Calculations with PBE0@PBE in GPAW 26.7.0 gave the ionisation energy, minimum direct gap and electron affinity of 14 films that contain germanium. These values are collected in the table. The geometries were not relaxed in these runs. They had been relaxed with PBE before.

```json
[
  {"crystal": "SiGeO4(010)", "crystal structure": "Cmmm", "film": "6.2 Å", "ionisation energy (eV)": 9.733, "minimum direct gap (eV)": 4.974, "electron affinity (eV)": 4.8},
  {"crystal": "GeO2(001)", "crystal structure": "Pbcn", "film": "7.3 Å", "ionisation energy (eV)": 9.105, "minimum direct gap (eV)": 4.545, "electron affinity (eV)": 4.6},
  {"crystal": "HfGeO4(001)", "crystal structure": "I4_1/a", "film": "5.3 Å", "ionisation energy (eV)": 9.090, "minimum direct gap (eV)": 6.154, "electron affinity (eV)": 3.2},
  {"crystal": "Ge3SO5(001)", "crystal structure": "–", "film": "11 Å, S at the surface", "ionisation energy (eV)": 8.189, "minimum direct gap (eV)": 3.558, "electron affinity (eV)": 4.6},
  {"crystal": "Ge2SnN4(010)", "crystal structure": "P2_1/m", "film": "4.8 Å", "ionisation energy (eV)": 7.064, "minimum direct gap (eV)": 1.409, "electron affinity (eV)": 5.7},
  {"crystal": "Ge4Se5S3(100)", "crystal structure": "C2", "film": "5.1 Å", "ionisation energy (eV)": 6.787, "minimum direct gap (eV)": 3.209, "electron affinity (eV)": 3.8},
  {"crystal": "Ge15As2N18(0001)", "crystal structure": "–", "film": "8 Å, As at the surface", "ionisation energy (eV)": 6.744, "minimum direct gap (eV)": 2.766, "electron affinity (eV)": 4.0},
  {"crystal": "CsGeBr3(11-20)", "crystal structure": "R3m", "film": "16.0 Å", "ionisation energy (eV)": 6.360, "minimum direct gap (eV)": 3.456, "electron affinity (eV)": 2.9},
  {"crystal": "SiGe5(100)", "crystal structure": "I-4m2", "film": "4.0 Å, H-capped", "ionisation energy (eV)": 5.718, "minimum direct gap (eV)": 3.283, "electron affinity (eV)": 2.4},
  {"crystal": "Ge5Te3SeS(010)", "crystal structure": "Cm", "film": "4.1 Å", "ionisation energy (eV)": 5.494, "minimum direct gap (eV)": 2.176, "electron affinity (eV)": 3.4},
  {"crystal": "HfGeTe4(110)", "crystal structure": "Cmc2_1", "film": "11.5 Å", "ionisation energy (eV)": 5.436, "minimum direct gap (eV)": 1.682, "electron affinity (eV)": 3.9},
  {"crystal": "GeTe(11-20)", "crystal structure": "R3m", "film": "8.5 Å", "ionisation energy (eV)": 5.347, "minimum direct gap (eV)": 1.904, "electron affinity (eV)": 3.7},
  {"crystal": "GeSnN2(010)", "crystal structure": "Ima2", "film": "7.8 Å", "ionisation energy (eV)": 5.303, "minimum direct gap (eV)": 3.184, "electron affinity (eV)": 2.8},
  {"crystal": "RuGeS(100)", "crystal structure": "Pmn2_1", "film": "7.4 Å", "ionisation energy (eV)": 4.865, "minimum direct gap (eV)": 0.450, "electron affinity (eV)": 4.4}
]
```

In minimum direct gap, HfGeO4(001) leads the table with 6.154 eV. RuGeS(100) comes last with 0.450 eV. The ionisation energy tends to follow the minimum direct gap. It is mostly higher where the minimum direct gap is larger. Check GeSnN2(010) and Ge2SnN4(010) for yourself. GeSnN2(010) has the larger minimum direct gap (3.184 eV, against 1.409 eV for Ge2SnN4(010)), yet its ionisation energy (5.303 eV) is lower than that of Ge2SnN4(010) (7.064 eV). The mean minimum direct gap is 4.808 eV for the 4 crystals that contain oxygen. It is 2.352 eV for the remaining ones.